The table below lists the maximum atomic spin moment and gap between filled and empty levels of 8 indium-doped crystals. All values were calculated with LAK in VASP 6.6.1. The crystal structures were relaxed beforehand with r2SCAN, a different method from the one used for the values here.

<table>
<tr><th>crystal</th><th>crystal structure</th><th>defect</th><th>max. spin moment of an atom (μB)</th><th>gap between filled and empty levels (eV)</th></tr>
<tr><td>GeS2</td><td>I-42d</td><td>In-doped, cell of 48 atoms</td><td>0.1</td><td>0.000</td></tr>
<tr><td>Hf3Si3N8</td><td>C2</td><td>In-doped, cell of 28 atoms</td><td>0.2</td><td>0.000</td></tr>
<tr><td>Ge2SiN4</td><td>I-42d</td><td>In-doped, cell of 28 atoms</td><td>0.1</td><td>0.000</td></tr>
<tr><td>ZrGeO4</td><td>I4_1/a</td><td>In-doped, cell of 24 atoms</td><td>0.1</td><td>0.000</td></tr>
<tr><td>MgF2</td><td>P4_2/mnm</td><td>In-doped, cell of 24 atoms</td><td>0.5</td><td>0.087</td></tr>
<tr><td>Si3Ge3N8</td><td>C2</td><td>In-doped, cell of 28 atoms</td><td>0.5</td><td>0.294</td></tr>
<tr><td>CdSiSnO5</td><td>C2/c</td><td>In-doped, cell of 32 atoms</td><td>0.2</td><td>0.316</td></tr>
<tr><td>Mg2SeS</td><td>R3m</td><td>In-doped, cell of 28 atoms</td><td>0.3</td><td>0.577</td></tr>
</table>

Crystals with a larger gap between filled and empty levels tend to have a larger maximum atomic spin moment as well, though the trend has exceptions. In-doped CdSiSnO5 runs against this trend. Its gap between filled and empty levels is larger than that of In-doped MgF2 (0.316 eV against 0.087 eV), yet its maximum atomic spin moment is smaller (0.2 μB against 0.5 μB).